# Table of elastic constant C44, c-axis phonon-limited electron mobility at 300 K and elastic constant C12 for crystals that contain carbon

For 12 crystals that contain carbon, the elastic constant C44, c-axis phonon-limited electron mobility at 300 K and elastic constant C12 were calculated with PBEsol, using Quantum ESPRESSO, and are given in the following table. For the mobility, the bands were fitted to HSE06 in VASP, and the electron–phonon couplings come from a GGA in Quantum ESPRESSO.

```json
[
  {"crystal": "MgB2C2", "structure": "P-3m1", "C44 (GPa)": 116.5, "c-axis phonon-limited electron mobility at 300 K (cm²/(V s))": 257, "C12 (GPa)": 56.26},
  {"crystal": "GeSiC2", "structure": "P-4m2", "C44 (GPa)": 213.3, "c-axis phonon-limited electron mobility at 300 K (cm²/(V s))": 1990, "C12 (GPa)": 26.90},
  {"crystal": "Al4C3", "structure": "R-3m", "C44 (GPa)": 105.0, "c-axis phonon-limited electron mobility at 300 K (cm²/(V s))": 126, "C12 (GPa)": 119.96},
  {"crystal": "MgC2", "structure": "I4/mmm", "C44 (GPa)": 14.1, "c-axis phonon-limited electron mobility at 300 K (cm²/(V s))": 102, "C12 (GPa)": 18.36},
  {"crystal": "SiC", "structure": "P-6m2", "C44 (GPa)": 103.0, "c-axis phonon-limited electron mobility at 300 K (cm²/(V s))": 1666, "C12 (GPa)": 90.66},
  {"crystal": "LiBC", "structure": "P6_3/mmc", "C44 (GPa)": 56.5, "c-axis phonon-limited electron mobility at 300 K (cm²/(V s))": 612, "C12 (GPa)": 95.33},
  {"crystal": "TiSiC2", "structure": "R3m", "C44 (GPa)": 23.5, "c-axis phonon-limited electron mobility at 300 K (cm²/(V s))": 57, "C12 (GPa)": 113.66},
  {"crystal": "SiC", "structure": "P3m1", "C44 (GPa)": 129.5, "c-axis phonon-limited electron mobility at 300 K (cm²/(V s))": 1006, "C12 (GPa)": 87.80},
  {"crystal": "Sc4C3", "structure": "R-3m", "C44 (GPa)": 54.1, "c-axis phonon-limited electron mobility at 300 K (cm²/(V s))": 31, "C12 (GPa)": 106.10},
  {"crystal": "MgAl2C2", "structure": "P-3m1", "C44 (GPa)": 89.3, "c-axis phonon-limited electron mobility at 300 K (cm²/(V s))": 209, "C12 (GPa)": 90.09},
  {"crystal": "SiC", "structure": "wurtzite", "C44 (GPa)": 150.0, "c-axis phonon-limited electron mobility at 300 K (cm²/(V s))": 2154, "C12 (GPa)": 109.40},
  {"crystal": "CO2", "structure": "I-42d", "C44 (GPa)": 169.0, "c-axis phonon-limited electron mobility at 300 K (cm²/(V s))": 387, "C12 (GPa)": -21.58}
]
```

A higher elastic constant C44 goes, as a rule, with a higher c-axis phonon-limited electron mobility at 300 K. An exception is Al4C3 compared with LiBC. Although Al4C3 has the higher elastic constant C44, 105.0 GPa against 56.5 GPa, its c-axis phonon-limited electron mobility at 300 K of 126 cm²/(V s) is lower than the 612 cm²/(V s) of LiBC. Likewise, CO2 has a higher elastic constant C44 than SiC (P-6m2), at 169.0 GPa compared with 103.0 GPa, but the c-axis phonon-limited electron mobility at 300 K of CO2 (387 cm²/(V s)) is lower than that of SiC (P-6m2) (1666 cm²/(V s)). The elastic constant C44 hardly distinguishes Al4C3 from SiC (P-6m2) (105.0 GPa against 103.0 GPa). The c-axis phonon-limited electron mobility at 300 K, however, is 126 cm²/(V s) for Al4C3 and 1666 cm²/(V s) for SiC (P-6m2). The highest c-axis phonon-limited electron mobility at 300 K in the table belongs to SiC (wurtzite), with 2154 cm²/(V s), and the lowest to Sc4C3, with 31 cm²/(V s).